**Computed density and volume per atom of crystals of space group P3m1 that contain sulfur**

We run SevenNet-l3i5 calculations in SevenNet 0.13.0 on 18 crystals of space group P3m1 that contain sulfur and collect their density and volume per atom in the table below. We don't compute the mean atomic mass. It follows directly from the chemical formula.

```
crystal	mean atomic mass (u)	density (g/cm³)	volume per atom (Å³)
Zn2CdSe2S	72.2	4.9	24.49
MnZn4S5	47.7	3.8	20.65
BaTiS3	56.3	3.9	23.90
CdS	72.2	4.6	26.21
MgZnSeS	50.2	3.6	23.45
Mg8SeS7	31.1	2.2	23.58
ZnHgSeS	94.3	6.2	25.26
Pb3TeSeS	143.4	7.7	30.74
MgCd2Hg3S6	86.9	5.5	26.15
Mg2Hg2SeS3	78.1	5.0	25.99
Mg5Hg3SeS7	64.2	4.3	25.05
NaLiS2	23.5	2.0	19.68
Cd2Hg2SeS3	100.1	6.0	27.62
MgHgS2	72.3	4.8	25.09
Zn6SeS5	52.6	4.2	20.81
ZnS	48.7	4.0	20.25
MnCdS2	57.9	4.0	24.18
Cd6TeS5	80.2	4.8	27.68
```

If we compare any two crystals, the one with the higher mean atomic mass most often has the larger volume per atom as well. Not every pair follows it. ZnHgSeS has a mean atomic mass of 94.3 u and CdS one of 72.2 u, but the volume per atom of ZnHgSeS is 25.26 Å³, which is smaller than the 26.21 Å³ of CdS.

A calculation like this does not settle whether all these crystals can be made. Some of them exist only on paper.